Computed change in volume per atom, substitution energy and distance to the site's neighbours for silver-doped crystals that contain oxygen

The table below lists the change in volume per atom, substitution energy and distance to the site's neighbours of 8 silver-doped crystals that contain oxygen, calculated with HSE06 in the unnamed code.

| crystal | crystal structure | defect | change in volume (%) | substitution energy (eV) | mean distance to neighbours (Å) |
|---|---|---|---|---|---|
| Al2O3 | R-3c | Ag-doped, cell of 70 atoms | 1.54 | 10.437 | 2.09 |
| HfPbO3 | R3c | Ag-doped, cell of 30 atoms | -3.34 | 3.236 | 2.67 |
| SrTiO3 | I4/mcm | Ag-doped, cell of 40 atoms | 1.13 | 12.941 | 2.02 |
| SrCu2O3 | Cmmm | Ag-doped, cell of 36 atoms | 1.59 | 1.358 | 2.15 |
| Ta2O5 | C2/c | Ag-doped, cell of 28 atoms | -1.20 | 14.918 | 1.99 |
| MgWO4 | P2/c | Ag-doped, cell of 24 atoms | 3.72 | 7.001 | 2.22 |
| CaCuO2 | P4/mmm | Ag-doped, cell of 32 atoms | 0.45 | 6.639 | 2.62 |
| RuO2 | P4_2/mnm | Ag-doped, cell of 24 atoms | 2.37 | 4.366 | 2.16 |

In most cases, a higher substitution energy is accompanied by a smaller distance to the site's neighbours. Compared with Ag-doped SrCu2O3, Ag-doped CaCuO2 has the higher substitution energy (6.639 eV against 1.358 eV) and nevertheless the larger distance to the site's neighbours (2.62 Å against 2.15 Å), contrary to the tendency. All defects are neutral, and their energies refer to the exchange of atoms with the pure elements.